**Crystals of space group Pmmm: formation energy and net spin moment per atom**

The values in the following table, the formation energy and net spin moment per atom of 8 crystals of space group Pmmm, were obtained from PBEsol calculations in GPAW. The column with the mean atomic mass comes from the formula of each crystal, not from the calculations.

\begin{tabular}{lrrr}
\hline
crystal & formation energy (eV/atom) & net moment per atom (μB) & mean atomic mass (u) \\
\hline
Mn2NiPt & -0.0478 & 2.16 & 90.9 \\
Mn3Co2Ni7 & -0.0328 & 1.10 & 57.8 \\
CoNiPt2 & -0.0834 & 0.81 & 126.9 \\
AlCo2Ni & -0.1733 & 0.67 & 50.9 \\
AlCoNiIr & -0.3196 & 0.37 & 84.2 \\
TiCoNiIr & -0.5086 & 0.20 & 89.4 \\
Ti2NbVO8 & -2.7851 & 0.14 & 30.6 \\
Hf2TiWO8 & -2.9133 & 0.07 & 59.7 \\
\hline
\end{tabular}

Of the crystals in the table, Mn2NiPt has the largest net spin moment per atom, at 2.16 μB, while Hf2TiWO8 has the smallest, at 0.07 μB. The net spin moment per atom and the formation energy largely go together: a larger net spin moment per atom usually comes with a higher formation energy.

One exception is Mn2NiPt, which has a larger net spin moment per atom than Mn3Co2Ni7 (2.16 μB against 1.10 μB) but a lower formation energy (-0.0478 eV/atom against -0.0328 eV/atom). Among the crystals, 3 contain titanium. Their net spin moment per atom averages 0.14 μB, while that of the others averages 1.02 μB.